# Young's modulus and elastic constant C11 in a set of crystals that contain fluorine

Here we look at 12 crystals that contain fluorine. Their Young's modulus and elastic constant C11 were calculated with PBEsol, using VASP, and are given in the table.

```
crystal          structure  Young's modulus (GPa)  C11 (GPa)
HfMoN2F2             P-4m2                 218.76     354.78
SrAlS2F             P4/mmm                 142.52     158.12
LiCdF3    cubic perovskite                  45.81     128.99
Na2MgF4             I4/mmm                  82.95     122.98
BaSrF4              P4/nmm                  76.80     103.36
K2NaScF6             Fm-3m                  63.13      92.43
NaAgF2              P4/mmm                  41.82      77.92
LiBF4                P-43m                  44.20      72.89
CsGeI2F             P4/mmm                  39.38      58.42
K3SeF                Pm-3m                  39.16      56.27
Cs2NaF3              P-3m1                  25.88      35.75
KBiF6             P4_2/mcm                   8.86      27.79
```

The Young's modulus ranges from 8.86 GPa for KBiF6 up to 218.76 GPa for HfMoN2F2. Crystals with a higher elastic constant C11 mostly also have a higher Young's modulus. One case that goes against this is LiCdF3 compared with BaSrF4. With an elastic constant C11 of 128.99 GPa against 103.36 GPa, LiCdF3 has the higher elastic constant C11, but its Young's modulus of 45.81 GPa is lower than the 76.80 GPa of BaSrF4.